**Computed mean nearest-neighbour distance and density of states near the Fermi level of crystals of two elements**

The following table holds the mean nearest-neighbour distance and density of states near the Fermi level of 15 crystals of two elements. All values come from calculations with PBE in Quantum ESPRESSO.

```
crystal,structure,mean nearest-neighbour distance (Å),DOS within 0.2 eV of the Fermi level (states/eV per atom)
MgO2,I4_1/amd,1.9971,1.7
CoPd,P4/mmm,2.6593,1.3
Pt7Sb,Fm-3m,2.8424,1.1
TiCu,P3m1,2.6838,1.1
CoAg,R-3m,2.7133,1.0
TlSe,zinc blende,2.9166,0.7
YIr2,cubic Laves,2.8335,0.6
NaPb,P4/mmm,3.4192,0.5
Al2Pt,P4/mmm,2.5891,0.4
InAu,P3m1,2.8069,0.4
BAs,NiAs type,2.3290,0.3
AgAu2,Cmcm,2.9221,0.3
LiAu4,R-3m,2.7879,0.3
WO2,P4_2/mnm,1.9843,0.3
NbAl3,I4/mmm,2.7223,0.1
```

The mean nearest-neighbour distance does not follow the density of states near the Fermi level in any clear way across these crystals. Grouping the 3 crystals that contain gold gives a mean density of states near the Fermi level of 0.3 states/eV per atom. Outside this group the mean is 0.8 states/eV per atom. The density of states near the Fermi level is highest for MgO2, at 1.7 states/eV per atom, and lowest for NbAl3, at 0.1 states/eV per atom.